# Crystals of three elements: maximum zone-centre phonon frequency without LO shift, density, minimum optical phonon frequency and volume per atom

This screening covers 12 crystals of three elements. For each crystal, the maximum zone-centre phonon frequency without LO shift, density, minimum optical phonon frequency and volume per atom were computed at the SevenNet-0 level using SevenNet.

\begin{tabular}{lrrrrr}
\hline
crystal & structure & max. phonon at Γ, no LO shift (cm⁻¹) & density (g/cm³) & min. optical phonon at Γ (cm⁻¹) & volume per atom (Å³) \\
\hline
Sr3LaSi8 & R32 & 342.91 & 3.730 & 25 & 23.242 \\
LiSc2Co & Heusler & 374.86 & 3.829 & 73 & 16.892 \\
Mg3ZnO4 & Cmmm & 547.19 & 4.291 & 149 & 9.786 \\
Ge2OF5 & C2/m & 744.61 & 4.382 & -71 & 12.137 \\
AlGaO3 & I4/mcm & 1188.41 & 4.853 & -312 & 9.903 \\
KTlF4 & I4/mcm & 409.28 & 5.344 & -45 & 16.546 \\
Sn2SeS & P4/mmm & 69.06 & 5.474 & -122 & 26.423 \\
Ti2NbN3 & C2/m & 552.60 & 6.324 & 61 & 10.095 \\
AlInPd & half-Heusler & 184.13 & 6.871 & 140 & 19.997 \\
CeRu2Si2 & I4/mmm & 351.06 & 7.710 & 79 & 17.161 \\
Hf2GeN4 & Pm & 823.26 & 7.721 & 60 & 14.921 \\
Zr3HfN4 & Pm-3m & 358.33 & 8.681 & 51 & 12.151 \\
\hline
\end{tabular}

The data give no sign of a systematic connection between minimum optical phonon frequency and density. Averaged over the 3 crystals that contain nitrogen, the density is 7.575 g/cm³. Averaged over the rest, it is 5.165 g/cm³. Of all crystals listed, Zr3HfN4 has the highest density (8.681 g/cm³). Sr3LaSi8 has the lowest density (3.730 g/cm³).

In the table of phonon frequencies, imaginary frequencies are listed as negative numbers. Where such a value appears, the structure is not stable as given.